The rows hold 6 crystals with the cubic perovskite structure. Their densities of states near the Fermi level are calculated values, obtained with PBE in FLEUR MaX-R8.1. The geometries come from an earlier relaxation with r2SCAN. The mean atomic mass is not a calculated result. It follows from the formula.

| crystal | mean atomic mass (u) | DOS within 0.2 eV of the Fermi level (states/eV per atom) |
|---|---|---|
| YTiO3 | 37.0 | 0.4 |
| ScInO3 | 41.6 | 0.5 |
| CsCdH3 | 49.7 | 0.1 |
| LaAgO3 | 59.0 | 0.2 |
| TiPbS3 | 70.2 | 0.3 |
| VPbS3 | 70.9 | 0.7 |

No clear link between mean atomic mass and density of states near the Fermi level appears here.